## Table of electron affinity and minimum direct gap for films that contain indium

The table below gives the electron affinity and minimum direct gap of 9 films that contain indium, calculated with PBEsol in VASP 6.6.1.

```
crystal           crystal structure    film  electron affinity (eV)  minimum direct gap (eV)
In5Sb3AsP(11-20)                R3m   4.5 Å                    3.71                     1.48
AlInB2Sb4(010)                   Cm   4.0 Å                    4.16                     0.99
AlIn5As6(010)                    Cm  12.8 Å                    4.21                     0.74
AlGaInAs3(100)                 Imm2  10.3 Å                    4.35                     0.94
In3AsPN(100)                   Imm2   4.0 Å                    4.36                     0.37
InCuO2(11-20)                   R3m   3.4 Å                    4.36                     0.98
GaIn3N4(010)                     Cm   8.6 Å                    4.89                     0.56
Sr2InPO6(110)                 Fm-3m   8.2 Å                    4.99                     0.16
Al2InP3(11-20)                 P3m1   5.9 Å                    5.02                     0.59
```

Of the crystals in the table, Al2InP3(11-20) has the largest electron affinity, at 5.02 eV, and In5Sb3AsP(11-20) has the smallest electron affinity, at 3.71 eV. Crystals with a larger electron affinity tend, on the whole, to have a smaller minimum direct gap.

An exception can be seen in InCuO2(11-20), whose electron affinity (4.36 eV) is larger than that of AlIn5As6(010) (4.21 eV), while its minimum direct gap (0.98 eV) is larger than that of AlIn5As6(010) (0.74 eV). Another exception is Al2InP3(11-20), whose electron affinity of 5.02 eV is larger than that of In3AsPN(100) (4.36 eV), while its minimum direct gap (0.59 eV) is nonetheless larger than the value for In3AsPN(100) (0.37 eV). AlGaInAs3(100) and In3AsPN(100) have nearly the same electron affinity (4.35 eV and 4.36 eV) but clearly different values of minimum direct gap (0.94 eV and 0.37 eV). Averaged over the 4 crystals that contain arsenic, the electron affinity is 4.16 eV. For the remaining crystals it is 4.68 eV.